**Volume per atom, density and effective electron mass of crystals of space group R-3m**

We look at 12 crystals of space group R-3m. The table gives their volume per atom, density and effective electron mass. The values were calculated in VASP with r2SCAN.

| crystal | volume per atom (Å³) | density (g/cm³) | electron mass (mₑ) |
|---|---|---|---|
| LaY3Zr4O14 | 13.46 | 5.6 | 0.782 |
| K2LiLuCl6 | 26.56 | 3.0 | 0.710 |
| Ba2NCl | 27.74 | 4.9 | 0.572 |
| ScAlIn2N4 | 11.28 | 6.6 | 0.564 |
| CsYSe2 | 32.64 | 4.8 | 0.479 |
| NaYbTe2 | 30.71 | 6.1 | 0.444 |
| Mg3ZnS4 | 17.20 | 3.2 | 0.350 |
| Al2CO | 9.87 | 3.4 | 0.306 |
| LaZnPO | 18.45 | 5.7 | 0.285 |
| K4ZnAs2 | 36.43 | 2.4 | 0.264 |
| RbBiS2 | 28.83 | 5.2 | 0.263 |
| KSbS2 | 26.05 | 3.6 | 0.263 |

Of all the crystals, ScAlIn2N4 has the highest density. It is 6.6 g/cm³. At the other end stands K4ZnAs2, with 2.4 g/cm³. The volume per atom and the density show no clear relation in this table. Recall the relation. Density equals mean atomic mass over volume per atom. If the mass is in u and the volume in Å³, the factor 1.6605 converts the result to g/cm³. Now group the crystals. Those that contain potassium number 3. Their density averages 3.0 g/cm³, against 5.1 g/cm³ for the others. The calculations say nothing about whether each crystal can actually be made. Some of them exist only on paper.